This table collects calculated band gaps for 11 crystals that contain oxygen, obtained with PBE in PySCF. The geometries used here come from an earlier relaxation with LDA. The mean atomic mass column is derived from the formula, not from the calculations.

| crystal | structure | mean atomic mass (u) | band gap (eV) |
|---|---|---|---|
| CO2 | rutile | 14.7 | 0.910 |
| SrTiO3 | cubic perovskite | 36.7 | 1.874 |
| SrCaHf2O6 | P4/mmm | 58.1 | 3.862 |
| Ba2TiSnO6 | Fm-3m | 53.7 | 3.010 |
| MgO | zinc blende | 20.2 | 3.617 |
| SiO2 | rutile | 20.0 | 5.515 |
| GeO2 | Fd-3m | 34.9 | 2.941 |
| ZrNbO4 | P-4m2 | 41.4 | 0.000 |
| AlPb2BiO6 | P4/mmm | 74.6 | 0.000 |
| TiSnO3 | cubic perovskite | 42.9 | 0.952 |
| HfSnO4 | Cmmm | 60.2 | 2.443 |

Sorting by the mean atomic mass gives no clear order in the band gap.